Density of states near the Fermi level and change in volume per atom of point defects in crystals that contain strontium

VASP 6.6.1 calculations with r2SCAN gave the density of states near the Fermi level and change in volume per atom of the 11 point defects in crystals that contain strontium set out in the table.

\begin{tabular}{lrrrr}
\hline
crystal & crystal structure & defect & DOS within 0.4 eV of the Fermi level (states/eV per atom) & change in volume (\%) \\
\hline
Sr2Sc2As2C & P-6m2 & Ge-doped, cell of 28 atoms & 0.290 & 4.830 \\
SrGaCu2 & R-3m & 25\% Cd & 0.441 & 2.752 \\
SrPd2As2 & I4/mmm & 25\% Ag & 0.340 & 2.332 \\
SrAu5 & P6/mmm & 16.7\% Cs & 0.320 & 1.485 \\
SrAl2GaAs & P3m1 & Cd-doped, cell of 30 atoms & 0.233 & 1.351 \\
SrCu2Sb2 & P4/nmm & 12.5\% Cd & 0.272 & 0.309 \\
SrNb2PbO6 & Fm-3m & Tl-doped, cell of 40 atoms & 0.287 & -0.144 \\
SrAl2Si2 & P-3m1 & Zn-doped, cell of 30 atoms & 0.141 & -0.156 \\
SrPd5 & P6/mmm & 25\% La & 0.788 & -0.211 \\
SrAuSi3 & I4mm & Pd-doped, cell of 25 atoms & 0.281 & -0.905 \\
SrCuSb & P6\_3/mmc & 12.5\% Sc & 0.366 & -3.336 \\
\hline
\end{tabular}

Sorting by density of states near the Fermi level does not bring the change in volume per atom into any recognisable order here. The change in volume per atom is largest for Ge-doped Sr2Sc2As2C (4.830 %) and smallest for SrCuSb with 12.5% Sc (−3.336 %). Of the crystals listed, 3 contain arsenic. Their mean change in volume per atom is 2.838 %, whilst the others come to −0.026 %.